**Distance to the site's neighbours and maximum gap near the Fermi level of indium-doped crystals**

What this table holds is the distance to the site's neighbours and maximum gap near the Fermi level of 10 indium-doped crystals. None of it is measured: every value comes from LDA calculations run in VASP.

```json
[
  {"crystal": "SiGe", "crystal structure": "I-4m2", "defect": "In-doped, cell of 30 atoms", "mean distance to neighbours (Å)": 2.54, "max. gap near the Fermi level (eV)": 0.3},
  {"crystal": "GaAlSb2", "crystal structure": "P-4m2", "defect": "In-doped, cell of 32 atoms", "mean distance to neighbours (Å)": 2.77, "max. gap near the Fermi level (eV)": 0.4},
  {"crystal": "TiGeC2", "crystal structure": "P6_3mc", "defect": "In-doped, cell of 32 atoms", "mean distance to neighbours (Å)": 2.17, "max. gap near the Fermi level (eV)": 0.7},
  {"crystal": "MgZn2CdO4", "crystal structure": "Pmm2", "defect": "In-doped, −3% biaxial strain in the (100) plane, cell of 32 atoms", "mean distance to neighbours (Å)": 2.06, "max. gap near the Fermi level (eV)": 0.7},
  {"crystal": "ZnSiN2", "crystal structure": "P3m1", "defect": "In-doped, cell of 36 atoms", "mean distance to neighbours (Å)": 2.07, "max. gap near the Fermi level (eV)": 0.8},
  {"crystal": "AlGa2AsP2", "crystal structure": "P3m1", "defect": "In-doped, cell of 24 atoms", "mean distance to neighbours (Å)": 2.51, "max. gap near the Fermi level (eV)": 1.3},
  {"crystal": "Mg3Zn2O5", "crystal structure": "C2/m", "defect": "In-doped, cell of 30 atoms", "mean distance to neighbours (Å)": 2.19, "max. gap near the Fermi level (eV)": 2.3},
  {"crystal": "ScZnAlO4", "crystal structure": "R3m", "defect": "In-doped, cell of 28 atoms", "mean distance to neighbours (Å)": 2.16, "max. gap near the Fermi level (eV)": 2.8},
  {"crystal": "Si3Ge3N8", "crystal structure": "C2", "defect": "In-doped, cell of 28 atoms", "mean distance to neighbours (Å)": 2.04, "max. gap near the Fermi level (eV)": 2.9},
  {"crystal": "Si3N4", "crystal structure": "I-43d", "defect": "In-doped, cell of 28 atoms", "mean distance to neighbours (Å)": 2.05, "max. gap near the Fermi level (eV)": 3.8}
]
```

If you sort by maximum gap near the Fermi level, the distances to the site's neighbours tend to drop as you go, so a larger maximum gap near the Fermi level mostly goes with a smaller distance to the site's neighbours. Compare In-doped Mg3Zn2O5 with In-doped MgZn2CdO4. The maximum gap near the Fermi level is larger for In-doped Mg3Zn2O5 (2.3 eV against 0.7 eV), but the distance to the site's neighbours of In-doped Mg3Zn2O5 is larger (2.19 Å against 2.06 Å).

In-doped GaAlSb2 comes out with the largest distance to the site's neighbours in the table, 2.77 Å, while In-doped Si3Ge3N8 has the smallest, 2.04 Å. The mean distance to the site's neighbours is 2.48 Å for the 3 crystals that contain aluminium and 2.16 Å for all the rest.